Scope: 11 films that contain selenium. Quantities: ionisation energy, band gap and electron affinity. All were calculated with HSE06 in VASP. All geometries come from a prior relaxation with r2SCAN.

| crystal | crystal structure | film | ionisation energy (eV) | band gap (eV) | electron affinity (eV) |
|---|---|---|---|---|---|
| Zn4SeS3(11-20) | P3m1 | 5.7 Å | 6.766 | 3.75 | 3.0 |
| Cu2SiSe3(010) | Cc | 5.8 Å | 5.886 | 0.46 | 5.4 |
| SnSe(001) | rock salt | 15.0 Å | 4.115 | 0.37 | 3.7 |
| ZnHgSe2(11-20) | P3m1 | 6.2 Å | 6.274 | 2.36 | 3.9 |
| Zn2TeSe(11-20) | R3m | 6.2 Å | 5.981 | 2.59 | 3.4 |
| ThSeO(100) | P4/nmm | 6.0 Å | 5.172 | 2.85 | 2.3 |
| TlCuSe2(110) | I-42d | 4.1 Å | 5.391 | 0.92 | 4.5 |
| HgSe(110) | zinc blende | 6.5 Å | 5.795 | 1.42 | 4.4 |
| Sc2Ge2Te4Se(010) | Cm | 11.5 Å | 5.328 | 1.78 | 3.5 |
| Ge2TeSe(010) | Cm | 8.1 Å | 5.206 | 1.26 | 3.9 |
| In2AgAsSe2(100) | I-4m2 | 4.3 Å | 5.114 | 1.13 | 4.0 |

Sorting by electron affinity roughly reverses the order by band gap. A larger electron affinity mostly means a smaller band gap. HgSe(110) and SnSe(001) do not fit. With 4.4 eV against 3.7 eV, HgSe(110) has the larger electron affinity. Its band gap, 1.42 eV, is nonetheless larger than that of SnSe(001), 0.37 eV. For crystals that contain zinc (3 of them), the average band gap is 2.90 eV. For the others it is 1.27 eV.